For 13 crystals of space group P4mm that contain oxygen, the lattice parameter a and band gap were determined by calculation. The method was PBE+D3(BJ) and the code was GPAW 26.7.0.

| crystal | a (Å) | band gap (eV) |
|---|---|---|
| MgTiO3 | 3.7030 | 2.91 |
| MgZrO3 | 3.8943 | 2.43 |
| AlBiO3 | 3.6449 | 1.91 |
| ZrPbBr2O2 | 3.7530 | 1.86 |
| Sb2IBrO2 | 3.8469 | 1.24 |
| SrZrI2O2 | 3.8447 | 1.13 |
| CaZrI2O2 | 3.7998 | 1.02 |
| ZrPbI2O2 | 3.8310 | 0.96 |
| NaNbSb2O6 | 3.8499 | 0.69 |
| SnPbO2 | 3.9021 | 0.54 |
| CuSnO2 | 3.8643 | 0.00 |
| AuBiO2 | 4.0225 | 0.00 |
| CuBiO2 | 4.0579 | 0.00 |

The largest lattice parameter a in the table belongs to CuBiO2 (4.0579 Å), and the smallest to AlBiO3 (3.6449 Å). The band gap and the lattice parameter a broadly move in opposite directions: where the former is larger, the latter is usually smaller. MgZrO3 and CaZrI2O2 run counter to this tendency. The band gap of MgZrO3 (2.43 eV) exceeds that of CaZrI2O2 (1.02 eV), whereas the lattice parameter a of MgZrO3 (3.8943 Å) is larger than that of CaZrI2O2 (3.7998 Å). It is well established that PBE+D3(BJ) tends to underestimate band gaps relative to experiment.